This table gives calculated values of the outward shift of the neighbours, maximum atomic spin moment and maximum shift of a host atom for 6 silicon vacancies, obtained with LDA in VASP.

```
crystal    crystal structure                                      defect  mean outward shift of neighbours (Å)  max. spin moment of an atom (μB)  max. shift of a host atom (Å)
TaAlSi2O8              I-4m2  Si vacancy (site 2 of 2), cell of 23 atoms                                -0.291                              0.82                            1.3
SiO2                P4_32_12                Si vacancy, cell of 23 atoms                                -0.256                              0.76                            0.6
MgSiO3                  Pnma                Si vacancy, cell of 39 atoms                                 0.153                              0.38                            0.3
Si5GeN8                  I-4  Si vacancy (site 2 of 2), cell of 27 atoms                                 0.191                              0.41                            0.2
Si3N4                  I-43d                Si vacancy, cell of 27 atoms                                 0.126                              0.42                            0.2
MnCo2Si              Heusler                Si vacancy, cell of 31 atoms                                 0.005                              2.68                            0.0
```

Of the crystals listed, the Si vacancy in MnCo2Si has the largest maximum atomic spin moment, 2.68 μB, and the Si vacancy in MgSiO3 has the smallest, 0.38 μB. Sorted by maximum atomic spin moment, the crystals fall roughly into the reverse order by outward shift of the neighbours. A larger maximum atomic spin moment usually comes with a smaller outward shift of the neighbours. The Si vacancy in Si5GeN8 and the Si vacancy in MgSiO3 run against this tendency. Although the maximum atomic spin moment of the Si vacancy in Si5GeN8 is larger, 0.41 μB as against 0.38 μB, its outward shift of the neighbours (0.191 Å) is larger than that of the Si vacancy in MgSiO3 (0.153 Å).